# Computed mean nearest-neighbour distance, density and band gap in a set of crystals that contain nitrogen

Listed here are 7 crystals that contain nitrogen together with their mean nearest-neighbour distance, density and band gap. The values were computed with revPBE+D3(BJ) in VASP. Unlike the other columns, the mean atomic mass was not calculated but derived from the formula.

| crystal | structure | mean atomic mass (u) | mean nearest-neighbour distance (Å) | density (g/cm³) | band gap (eV) |
|---|---|---|---|---|---|
| AlB5N6 | P-6m2 | 14 | 1.53 | 2.357 | 2.2 |
| BN | wurtzite | 12 | 1.56 | 3.517 | 5.2 |
| MgSnN2 | R3m | 43 | 2.04 | 5.075 | 0.0 |
| Al2Ga3InN6 | P3m1 | 38 | 1.93 | 5.442 | 0.8 |
| Ge3Sn3N8 | R3 | 49 | 1.92 | 6.213 | 0.8 |
| GaInN2 | P-4m2 | 53 | 2.02 | 6.547 | 0.3 |
| InN | wurtzite | 64 | 2.17 | 6.798 | 0.0 |

For the 3 entries that contain indium, the mean band gap comes to 0.4 eV. The rest of the table averages 2.1 eV. As a tendency, the crystals whose mean nearest-neighbour distance is larger show a smaller band gap. Against the tendency, BN shows a larger mean nearest-neighbour distance than AlB5N6 (1.56 Å against 1.53 Å) together with a larger band gap (5.2 eV against 2.2 eV).

Band gaps calculated with revPBE+D3(BJ) are usually smaller than measured ones.